Results for crystals of two elements: band gaps

For 10 crystals of two elements, the band gaps come from calculations with r2SCAN+rVV10 in the unnamed plane-wave code. The table collects them. Unlike the other columns, the mean atomic mass was not calculated. It is taken from the formula.

```
crystal    structure  mean atomic mass (u)  band gap (eV)
LiH      zinc blende                  3.97           4.68
SiO2            C2/c                 20.03           6.51
LiCl     zinc blende                 21.20           6.68
GaN             I4mm                 41.87           0.75
ZnSe     zinc blende                 72.18           1.87
SnS         GeS type                 75.38           1.02
Pb3O4           Pbam                 97.94           1.26
WSe2           P-6m2                113.93           1.21
MoTe2          P-6m2                117.05           1.01
SnTe       rock salt                123.16           0.05
```

At the top of the range in band gap is LiCl, with 6.68 eV. At the bottom is SnTe, with 0.05 eV. Crystals with a higher mean atomic mass mostly have a smaller band gap. An exception to the trend: Pb3O4 has a higher mean atomic mass than GaN (97.94 u against 41.87 u), but a larger band gap (1.26 eV against 0.75 eV).